Band gaps for crystals that contain gallium

This table holds calculated band gaps for 11 crystals that contain gallium. The calculations used optB88-vdW as implemented in SIESTA 5.4.2. The structures used here were first relaxed with r2SCAN. The mean atomic mass is not a calculated result. It follows from the formula.

| crystal | structure | mean atomic mass (u) | band gap (eV) |
|---|---|---|---|
| GaCuRe2 | P4/mmm | 126.42 | 0.000 |
| Ga5GeSn2 | P3m1 | 82.33 | 0.000 |
| GaHgSe2 | I4/mcm | 107.06 | 0.000 |
| Al2Ga2PN3 | Cm | 33.30 | 0.000 |
| GaHgRe2 | P4/mmm | 160.68 | 0.000 |
| GaN | rock salt | 41.87 | 0.330 |
| GaB4As5 | Cm | 48.76 | 0.873 |
| GaAlAs2 | R3m | 61.64 | 1.003 |
| Sc3Al3Ga2B4N12 | P3 | 23.61 | 2.014 |
| Ga2O3 | C2/m | 37.49 | 2.205 |
| VGaO4 | C2/m | 30.78 | 2.254 |

Where the mean atomic mass is higher, the band gap is usually smaller. One case against the trend: for GaAlAs2 the mean atomic mass is 61.64 u and the band gap is 1.003 eV, for Al2Ga2PN3 the mean atomic mass is 33.30 u and the band gap is 0.000 eV. The higher mean atomic mass here comes with the larger band gap.